**Maximum shift of a host atom, density of states near the Fermi level and outward shift of the neighbours in a set of tin vacancies**

All of the numbers in the following table come from calculations with PBEsol, run in the unnamed code. They give the maximum shift of a host atom, density of states near the Fermi level and outward shift of the neighbours of 20 tin vacancies.

\begin{tabular}{lrrrrr}
\hline
crystal & crystal structure & defect & max. shift of a host atom (Å) & DOS within 0.4 eV of the Fermi level (states/eV per atom) & mean outward shift of neighbours (Å) \\
\hline
Ni2Cu3AgSn2 & Pm & Sn vacancy (site 2 of 2), cell of 31 atoms & 2.466 & 0.467 & -0.277 \\
SiGeSn & P3m1 & Sn vacancy (next to 4 Ge), cell of 23 atoms & 0.706 & 0.333 & -0.616 \\
Sn & diamond & Sn vacancy, cell of 31 atoms & 0.649 & 0.338 & -0.649 \\
SiGe6Sn & P3m1 & Sn vacancy, cell of 31 atoms & 0.637 & 0.231 & -0.545 \\
SiGe2Sn & Pmn2\_1 & Sn vacancy, cell of 31 atoms & 0.630 & 0.246 & -0.451 \\
SiGe7Sn2 & Cm & Sn vacancy (next to 3 Ge and 1 Si), cell of 29 atoms & 0.629 & 0.242 & -0.491 \\
Ge11Sn5 & Pmm2 & Sn vacancy (site 1 of 3), cell of 31 atoms & 0.589 & 0.228 & -0.496 \\
Ag4SnBi & F-43m & Sn vacancy, cell of 23 atoms & 0.489 & 0.347 & -0.033 \\
Si4Ge3Sn4C5 & Pm & Sn vacancy (site 1 of 4), cell of 31 atoms & 0.329 & 0.184 & 0.242 \\
Cu2AgSn & Cmcm & Sn vacancy, cell of 31 atoms & 0.301 & 0.281 & -0.093 \\
Sn4S5 & I4/m & Sn vacancy, cell of 35 atoms & 0.231 & 0.375 & 0.111 \\
CoSn2 & I4/mcm & Sn vacancy, cell of 23 atoms & 0.225 & 0.671 & -0.018 \\
Zr3Sn & Fm-3m & Sn vacancy, cell of 31 atoms & 0.194 & 1.296 & -0.194 \\
Li3Ag3Sn2 & Pmm2 & Sn vacancy (site 1 of 2), −1\% biaxial strain in the (001) plane, cell of 31 atoms & 0.161 & 0.287 & -0.024 \\
Pt3Sn4 & R-3m & Sn vacancy (6-fold site), cell of 27 atoms & 0.120 & 0.364 & 0.088 \\
CuAuSn2 & P-6m2 & Sn vacancy (next to 6 Au), cell of 31 atoms & 0.112 & 0.352 & 0.030 \\
CuAu5Sn6 & P-3m1 & Sn vacancy (site 1 of 3), cell of 35 atoms & 0.094 & 0.360 & -0.015 \\
Pd9Sn2Bi & P4/mmm & Sn vacancy, cell of 23 atoms & 0.085 & 0.608 & -0.027 \\
Pd5GeSn & P4/mmm & Sn vacancy, cell of 27 atoms & 0.061 & 0.450 & -0.027 \\
Ti3Sn & Cu3Au type & Sn vacancy, cell of 31 atoms & 0.004 & 1.390 & -0.004 \\
\hline
\end{tabular}

The maximum shift of a host atom and the outward shift of the neighbours generally move in opposite directions here: where the maximum shift of a host atom is larger, the outward shift of the neighbours is usually smaller. The comparison of the Sn vacancy in Si4Ge3Sn4C5 with the Sn vacancy in Pd9Sn2Bi goes against the trend. Although the Sn vacancy in Si4Ge3Sn4C5 has the larger maximum shift of a host atom of the two, 0.329 Å rather than 0.085 Å, its outward shift of the neighbours is larger: 0.242 Å against −0.027 Å. A second exception comes from the Sn vacancy in Sn4S5 and the Sn vacancy in Pd5GeSn. Of the two, the Sn vacancy in Sn4S5 has the larger maximum shift of a host atom, 0.231 Å against 0.061 Å, yet its outward shift of the neighbours of 0.111 Å is larger than the −0.027 Å of the Sn vacancy in Pd5GeSn. Of all the crystals listed, the Sn vacancy in Ni2Cu3AgSn2 has the largest maximum shift of a host atom (2.466 Å) and the Sn vacancy in Ti3Sn the smallest (0.004 Å).